### Computed lattice parameter a, formation energy and band gap of crystals of space group P-43m that contain nitrogen

The table below lists the lattice parameter a, formation energy and band gap of 7 crystals of space group P-43m that contain nitrogen, all calculated with rVV10 in VASP.

| crystal | a (Å) | formation energy (eV/atom) | band gap (eV) |
|---|---|---|---|
| In4Sb3N | 6.270 | 0.1261 | 0.000 |
| In4As3N | 5.936 | −0.0183 | 0.000 |
| In4P3N | 5.755 | −0.0596 | 0.000 |
| GaAl3N4 | 4.454 | −1.2671 | 3.213 |
| TiAl3N4 | 4.485 | −1.3331 | 0.000 |
| YAl3N4 | 4.645 | −1.3403 | 2.270 |
| ScAl3N4 | 4.542 | −1.4889 | 3.286 |

Of the crystals in the table, In4Sb3N had the highest formation energy, at 0.1261 eV/atom, and ScAl3N4 the lowest formation energy, at −1.4889 eV/atom. A higher formation energy tended to go with a smaller band gap in this set. Against this tendency, GaAl3N4 had a higher formation energy than TiAl3N4 (−1.2671 eV/atom against −1.3331 eV/atom) but a band gap that was larger (3.213 eV against 0.000 eV). For In4P3N −0.0596 eV/atom, In4As3N −0.0183 eV/atom, In4Sb3N 0.1261 eV/atom, which differed only in one element taken from further down the same group, the formation energy rose at each step.